This brief covers 9 films that contain tellurium. Their surface energy and mean nearest-neighbour distance were calculated with Stillinger-Weber, run in LAMMPS 22 Jul 2025.

```json
[
  {"crystal": "ZnTe(110)", "crystal structure": "zinc blende", "film": "17.5 Å", "surface energy (J/m²)": 0.72, "mean nearest-neighbour distance (Å)": 2.6418},
  {"crystal": "Cd4HgTe4Se(100)", "crystal structure": "Imm2", "film": "9.1 Å", "surface energy (J/m²)": 0.57, "mean nearest-neighbour distance (Å)": 2.7318},
  {"crystal": "Zn6Te5Se(100)", "crystal structure": "C2", "film": "6.4 Å", "surface energy (J/m²)": 0.73, "mean nearest-neighbour distance (Å)": 2.5698},
  {"crystal": "Zn3Cd2TeSe4(100)", "crystal structure": "Imm2", "film": "8.5 Å", "surface energy (J/m²)": 0.78, "mean nearest-neighbour distance (Å)": 2.5190},
  {"crystal": "Zn5Te3Se2(11-20)", "crystal structure": "R3m", "film": "8.4 Å", "surface energy (J/m²)": 0.76, "mean nearest-neighbour distance (Å)": 2.5440},
  {"crystal": "ZnCdTeSe(11-20)", "crystal structure": "P3m1", "film": "8.7 Å", "surface energy (J/m²)": 0.75, "mean nearest-neighbour distance (Å)": 2.5467},
  {"crystal": "ZnCd3Te2Se2(010)", "crystal structure": "Cm", "film": "11.1 Å", "surface energy (J/m²)": 0.66, "mean nearest-neighbour distance (Å)": 2.5996},
  {"crystal": "Hg6Te5Se(010)", "crystal structure": "Cm", "film": "6.8 Å", "surface energy (J/m²)": 0.43, "mean nearest-neighbour distance (Å)": 2.7315},
  {"crystal": "Zn5TeSe2S2(100)", "crystal structure": "I-4m2", "film": "8.1 Å", "surface energy (J/m²)": 0.94, "mean nearest-neighbour distance (Å)": 2.4238}
]
```

As a tendency, a higher surface energy goes with a smaller mean nearest-neighbour distance. Compare ZnTe(110) with ZnCd3Te2Se2(010): the surface energy is 0.72 J/m² against 0.66 J/m², so higher for ZnTe(110), while the mean nearest-neighbour distance of ZnTe(110) is larger, 2.6418 Å against 2.5996 Å. The largest mean nearest-neighbour distance belongs to Cd4HgTe4Se(100) and the smallest mean nearest-neighbour distance to Zn5TeSe2S2(100).